### Calculated mean nearest-neighbour distance and transverse speed of sound of crystals of space group P422

Below are the mean nearest-neighbour distance and transverse speed of sound of 10 crystals of space group P422. All values come from PET-OMat-S calculations run in UPET 0.3.1.

| crystal | mean nearest-neighbour distance (Å) | transverse speed of sound (km/s) |
|---|---|---|
| TaNbS8 | 2.2477 | 3.31 |
| ZrHfGe2O8 | 1.8744 | 3.27 |
| Nb8GaNi2Si | 2.5859 | 3.13 |
| Hf8Al3Ge | 2.7966 | 2.36 |
| TaNbSe8 | 2.6138 | 2.25 |
| Ta8CoNi3 | 2.5580 | 2.19 |
| Mn2In8CuAu | 2.7872 | 1.46 |
| TaNbTe8 | 2.8845 | 1.28 |
| NiPtRh2Pb8 | 2.9269 | 1.27 |
| In8Ni2AgAu | 2.8347 | 1.25 |

In general, the transverse speed of sound is lower where the mean nearest-neighbour distance is larger, with some exceptions. The trend does not hold for Hf8Al3Ge and Ta8CoNi3. Although Hf8Al3Ge has the larger mean nearest-neighbour distance (2.7966 Å against 2.5580 Å), its transverse speed of sound is higher: 2.36 km/s against 2.19 km/s. The mean nearest-neighbour distance of Nb8GaNi2Si (2.5859 Å) is close to that of Ta8CoNi3 (2.5580 Å), but the transverse speed of sound is not: 3.13 km/s compared with 2.19 km/s. At 2.9269 Å, the mean nearest-neighbour distance of NiPtRh2Pb8 is the largest in the set, while ZrHfGe2O8 comes lowest with 1.8744 Å.